Results for point defects in crystals that contain sulfur: change in volume per atom and distance to the site's neighbours

The values in this table were calculated, not taken from elsewhere: change in volume per atom and distance to the site's neighbours for 7 point defects in crystals that contain sulfur, from PBEsol runs in VASP.

| crystal | crystal structure | defect | change in volume (%) | mean distance to neighbours (Å) |
|---|---|---|---|---|
| MgCdS2 | R3m | As-doped, cell of 28 atoms | 1.2 | 2.604 |
| MgS | P6_3mc | 3.12% Sb | 1.3 | 2.724 |
| MgCo2S4 | spinel | P-doped, cell of 28 atoms | 0.3 | 2.287 |
| Cu2ZnSnS4 | I-42m | 25% Mn | 3.1 | 2.336 |
| MgZn5Te3S3 | P3m1 | P-doped, cell of 36 atoms | -0.1 | 2.326 |
| CrCuS2 | R3m | Pb-doped, cell of 28 atoms | 4.0 | 2.782 |
| Y4As2S3 | P-6m2 | Sr-doped, cell of 27 atoms | 1.6 | 2.800 |

In terms of distance to the site's neighbours, Sr-doped Y4As2S3 was at the top with 2.800 Å and P-doped MgCo2S4 at the bottom with 2.287 Å. There was a general tendency for a larger change in volume per atom to go with a larger distance to the site's neighbours. One exception was Cu2ZnSnS4 with 25% Mn: its change in volume per atom was larger than that of MgS with 3.12% Sb (3.1 % against 1.3 %), yet its distance to the site's neighbours was smaller (2.336 Å against 2.724 Å).